## Computed band gap, ionisation energy and electron affinity for films that contain selenium

This table covers 13 films that contain selenium. For each crystal it gives the band gap, ionisation energy and electron affinity. The values come from calculations with HSE06@PBE in GPAW 26.7.0. Structure relaxation was done separately, with PBE.

```
crystal          crystal structure                     film  band gap (eV)  ionisation energy (eV)  electron affinity (eV)
Mg3Se2S(11-20)                P3m1                    4.2 Å          4.070                    7.11                     3.0
Zn2SeS(11-20)                  R3m                    3.9 Å          3.648                    6.76                     3.1
MgZnSeS(11-20)                P3m1                   16.1 Å          3.126                    6.66                     3.5
Zn2CdSe3(11-20)               P3m1                    4.2 Å          3.053                    6.50                     3.4
ZnCdSe2(11-20)                P3m1                    6.3 Å          2.704                    6.49                     3.8
CdSe(110)                        –  13 Å, Se at the surface          1.807                    6.25                     4.4
Ga2Se3(010)                     Cc                   18.0 Å          2.015                    6.01                     4.0
Cd3Te2Se(11-20)               P3m1                    9.2 Å          1.944                    5.90                     4.0
LiSbSe2(010)                    Cm                    8.6 Å          0.821                    5.22                     4.4
NaBiSe2(001)                 Fd-3m                    9.1 Å          1.846                    5.21                     3.4
MgSe(110)                rock salt                    5.8 Å          0.967                    5.15                     4.2
GeSn2Te2Se(010)             P2_1/m                    4.3 Å          1.262                    4.96                     3.7
RbLuSe2(11-20)                R-3m                    6.2 Å          2.454                    4.63                     2.2
```

As a rule, a larger electron affinity goes with a smaller band gap in this table. Not every pair follows the trend. For ZnCdSe2(11-20), the electron affinity is 3.8 eV and the band gap is 2.704 eV. For NaBiSe2(001), they are 3.4 eV and 1.846 eV. So ZnCdSe2(11-20) has the larger electron affinity but the larger band gap.